The following table gives calculated density, density of states near the Fermi level and volume per atom for 10 crystals of space group C2/m. The calculations used PBE and were carried out in VASP. The mean atomic mass is listed for reference only. It is taken from the formula and was not calculated.

```
crystal	density (g/cm³)	mean atomic mass (u)	DOS within 0.2 eV of the Fermi level (states/eV per atom)	volume per atom (Å³)
ZrCS	4.921	45.1	0.24	15.2
TiTa4NbC4	11.928	91.3	0.28	12.7
MgNiPd2O4	6.617	45.0	0.32	11.3
Au5Pt	18.663	196.7	0.34	17.5
HfMo3N4	10.278	65.3	0.37	10.5
ZrTi2Mo2N5	7.145	44.9	0.47	10.4
Sr2Zr2GaIr4	10.479	132.9	0.59	21.1
Ta4Ge3	12.431	134.5	0.65	18.0
TiCu	6.143	55.7	1.24	15.1
Co3Ru	9.939	69.5	1.67	11.6
```

The table shows a positive tendency between mean atomic mass and volume per atom. A higher mean atomic mass mostly comes with a larger volume per atom. A counterexample: Co3Ru (mean atomic mass 69.5 u, volume per atom 11.6 Å³) and ZrCS (mean atomic mass 45.1 u, volume per atom 15.2 Å³). The mean atomic mass of Co3Ru is higher, yet its volume per atom is smaller. With almost equal mean atomic mass, 45.1 u for ZrCS and 44.9 u for ZrTi2Mo2N5, the two crystals still differ clearly in volume per atom, at 15.2 Å³ and 10.4 Å³. With PBE, volumes are usually slightly above measured values, so densities are slightly below them.